SevenNet was used to calculate density and volume per atom at the SevenNet-l3i5 level for 10 crystals of space group Pmm2 that contain arsenic, and the table reports the values obtained. Mean atomic mass is listed for reference. It is determined by the formula and not by the calculations.

```
crystal      mean atomic mass (u)  density (g/cm³)  volume per atom (Å³)
MnCuAs                       64.5              7.5                 14.34
Ni4SbAs3                     72.7              7.9                 15.28
Ni4BiAs3                     83.6              8.7                 15.95
TaWMo2As4                   107.0             10.6                 16.77
CoPdSbAs                     90.5              8.7                 17.33
Al3Ga3As2P4                  47.0              3.6                 21.66
YSc3AlInAs6                  67.9              5.2                 21.80
Mg3AsP                       35.8              2.6                 23.22
Al3InAs2P2                   50.9              3.6                 23.49
Al5InSb2As4                  66.1              4.1                 26.78
```

A higher density is mostly accompanied by a smaller volume per atom. TaWMo2As4 and MnCuAs deviate from this tendency. TaWMo2As4 has the higher density of the two (10.6 g/cm³ against 7.5 g/cm³), yet its volume per atom is larger than that of MnCuAs (16.77 Å³ against 14.34 Å³). Density is mean atomic mass divided by volume per atom. For TaWMo2As4 the mean atomic mass is 107.0 u, for MnCuAs it is 64.5 u. The heavier atoms make TaWMo2As4 the denser of the two, even with its larger volume per atom. Of the crystals in the table, 4 contain aluminium. Their mean volume per atom is 23.43 Å³, compared with 17.15 Å³ for the others.